### Drude plasma energy, product of resistivity and mean free path, density and degree of spin polarisation near the Fermi level of crystals that contain palladium

The table lists the Drude plasma energy, product of resistivity and mean free path, density and degree of spin polarisation near the Fermi level of 12 crystals that contain palladium, calculated with PBEsol in VASP 6.6.1.

| crystal | structure | Drude plasma energy (eV) | resistivity × mean free path (×10⁻¹⁶ Ω m²) | density (g/cm³) | degree of spin polarisation (%) |
|---|---|---|---|---|---|
| Fe3Pd | Cmmm | 5.615 | 7.894 | 9.19 | 67.36 |
| FeCo2Pd | P-6m2 | 5.260 | 8.400 | 9.84 | 68.37 |
| FeCoPd | Imm2 | 5.730 | 7.997 | 9.96 | 74.47 |
| Ni3Pd | Cmmm | 6.771 | 4.486 | 10.14 | 78.79 |
| Co3Pd | Cmmm | 6.631 | 5.645 | 10.14 | 75.89 |
| Co3Pd | P-6m2 | 5.911 | 6.942 | 10.14 | 66.97 |
| Co2NiPd | P4/mmm | 6.538 | 5.864 | 10.17 | 75.31 |
| Ni2Pd | Immm | 6.678 | 4.582 | 10.42 | 80.62 |
| CoPd | WC type | 6.284 | 6.978 | 10.77 | 73.70 |
| CoNiPd2 | P2/m | 6.089 | 6.181 | 10.77 | 76.94 |
| NiPd | Pmmn | 6.099 | 5.680 | 10.85 | 78.04 |
| CoPd2Pt | P2/m | 6.051 | 6.131 | 14.03 | 56.93 |

Degree of spin polarisation near the Fermi level and Drude plasma energy mostly change together, with higher degrees of spin polarisation near the Fermi level going along with higher Drude plasma energies. FeCo2Pd and CoPd2Pt go against this. FeCo2Pd has the higher degree of spin polarisation near the Fermi level (68.37 % against 56.93 %), yet its Drude plasma energy, 5.260 eV, is lower than that of CoPd2Pt, 6.051 eV. A further case is CoNiPd2 against Co2NiPd. Although CoNiPd2 has the higher degree of spin polarisation near the Fermi level (76.94 % versus 75.31 %), its Drude plasma energy is lower, at 6.089 eV compared with 6.538 eV for Co2NiPd. At 80.62 %, the degree of spin polarisation near the Fermi level of Ni2Pd is the highest in the table. At 56.93 %, that of CoPd2Pt is the lowest.